# Calculated gap between filled and empty levels and maximum shift of a host atom for zinc interstitials

For 12 zinc interstitials, the gap between filled and empty levels and maximum shift of a host atom were calculated with PBE using VASP 6.6.1. The values are given below.

```json
[
  {"crystal": "Mg3ZnO4", "crystal structure": "P-6m2", "defect": "Zn interstitial, cell of 33 atoms", "gap between filled and empty levels (eV)": 1.589, "max. shift of a host atom (Å)": 1.624},
  {"crystal": "Mg2Zn2CdO5", "crystal structure": "R3m", "defect": "Zn interstitial, cell of 31 atoms", "gap between filled and empty levels (eV)": 0.499, "max. shift of a host atom (Å)": 0.406},
  {"crystal": "Zn3Cd2S5", "crystal structure": "R3m", "defect": "Zn interstitial, cell of 31 atoms", "gap between filled and empty levels (eV)": 0.751, "max. shift of a host atom (Å)": 0.119},
  {"crystal": "Mg3ZnS4", "crystal structure": "Pm-3m", "defect": "Zn interstitial, cell of 33 atoms", "gap between filled and empty levels (eV)": 0.093, "max. shift of a host atom (Å)": 1.088},
  {"crystal": "Zn2Cd4Se3S3", "crystal structure": "P3m1", "defect": "Zn interstitial, cell of 37 atoms", "gap between filled and empty levels (eV)": 0.318, "max. shift of a host atom (Å)": 0.106},
  {"crystal": "MgZn3O4", "crystal structure": "R3m", "defect": "Zn interstitial, cell of 33 atoms", "gap between filled and empty levels (eV)": 0.000, "max. shift of a host atom (Å)": 0.200},
  {"crystal": "Mg2ZnS3", "crystal structure": "Immm", "defect": "Zn interstitial, cell of 31 atoms", "gap between filled and empty levels (eV)": 0.000, "max. shift of a host atom (Å)": 1.100},
  {"crystal": "ZnO", "crystal structure": "zinc blende", "defect": "Zn interstitial, cell of 33 atoms", "gap between filled and empty levels (eV)": 0.000, "max. shift of a host atom (Å)": 0.204},
  {"crystal": "ZnCdSeS", "crystal structure": "Cm", "defect": "Zn interstitial, cell of 37 atoms", "gap between filled and empty levels (eV)": 0.137, "max. shift of a host atom (Å)": 0.117},
  {"crystal": "ZnSe", "crystal structure": "zinc blende", "defect": "Zn interstitial, cell of 33 atoms", "gap between filled and empty levels (eV)": 0.141, "max. shift of a host atom (Å)": 0.106},
  {"crystal": "MgZn5O6", "crystal structure": "Cm", "defect": "Zn interstitial, cell of 25 atoms", "gap between filled and empty levels (eV)": 0.368, "max. shift of a host atom (Å)": 0.563},
  {"crystal": "Zn2Ni3O8", "crystal structure": "P6_3mc", "defect": "Zn interstitial, cell of 27 atoms", "gap between filled and empty levels (eV)": 0.000, "max. shift of a host atom (Å)": 0.159}
]
```

No consistent tendency linking maximum shift of a host atom to gap between filled and empty levels can be made out from these data.